Density and band gap for a set of crystals that contain lithium

We calculated the density and band gap of 6 crystals that contain lithium. The method was SCAN, and the program was VASP. The results fill the table below. No calculation went into the mean atomic mass. The formula determines it.

| crystal | structure | density (g/cm³) | band gap (eV) | mean atomic mass (u) |
|---|---|---|---|---|
| LiNbO3 | R3c | 4.58 | 3.772 | 29.6 |
| LiZnN | half-Heusler | 4.99 | 1.023 | 28.8 |
| Li3Ag2 | P4/mmm | 4.93 | 0.000 | 47.3 |
| NaLi2Sb | Heusler | 3.35 | 1.128 | 39.7 |
| LiAgO | half-Heusler | 5.73 | 0.000 | 43.6 |
| LiAg2Sn | Heusler | 7.94 | 0.000 | 85.3 |

Sort the crystals by band gap, and the mean atomic mass mostly falls as you go. Not every crystal fits. LiNbO3 has a larger band gap than LiZnN, 3.772 eV against 1.023 eV. Yet its mean atomic mass is higher, 29.6 u against 28.8 u. On average, the band gap is 0.000 eV for the 3 crystals that contain silver, and 1.974 eV for the others.